### Calculated surface energy and mean nearest-neighbour distance of films with (110) faces that contain rhodium

Listed below are 18 films with (110) faces that contain rhodium together with their surface energy and mean nearest-neighbour distance. All values were calculated with MACE-MPA-0 using MACE 0.3.16.

| crystal | crystal structure | film | surface energy (J/m²) | mean nearest-neighbour distance (Å) |
|---|---|---|---|---|
| Al3Rh(110) | P4/mmm | 6.0 Å | 1.28 | 2.610 |
| InRh(110) | CsCl type | 11.3 Å | 1.08 | 2.752 |
| CdRh2Pb3(110) | Fmm2 | 10.0 Å | 0.65 | 2.786 |
| PtRh(110) | P4/mmm | 9.6 Å | 2.12 | 2.724 |
| Ga2RhRu(110) | Heusler | 10.6 Å | 1.61 | 2.580 |
| AlNiCuRh(110) | Pmm2 | 4.3 Å | 1.30 | 2.511 |
| ScRh(110) | CsCl type | 6.8 Å | 1.54 | 2.749 |
| TaAl5Rh4(110) | P4/mmm | 6.2 Å | 1.89 | 2.566 |
| Nb2GaRh(110) | Pmmm | 11.6 Å | 1.78 | 2.752 |
| MnRhP4(110) | P2/m | 9.7 Å | 1.04 | 2.238 |
| RhO2(110) | rutile | 9.5 Å | 0.83 | 1.963 |
| Fe2CoRh(110) | Heusler | 4.1 Å | 1.96 | 2.448 |
| Al2CoRh(110) | P4/mmm | 4.2 Å | 2.01 | 2.479 |
| YRh(110) | CsCl type | 4.8 Å | 1.04 | 2.837 |
| AlRh(110) | CsCl type | 6.4 Å | 1.87 | 2.572 |
| Al2NiRh(110) | P4/mmm | 8.3 Å | 1.62 | 2.497 |
| MgRh(110) | CsCl type | 4.4 Å | 1.39 | 2.663 |
| FeRh(110) | CsCl type | 4.3 Å | 1.77 | 2.556 |

The largest mean nearest-neighbour distance in the table is found for YRh(110) (2.837 Å), the smallest for RhO2(110) (1.963 Å). The mean nearest-neighbour distance cannot be told from the surface energy here, since no clear relation between the two is found.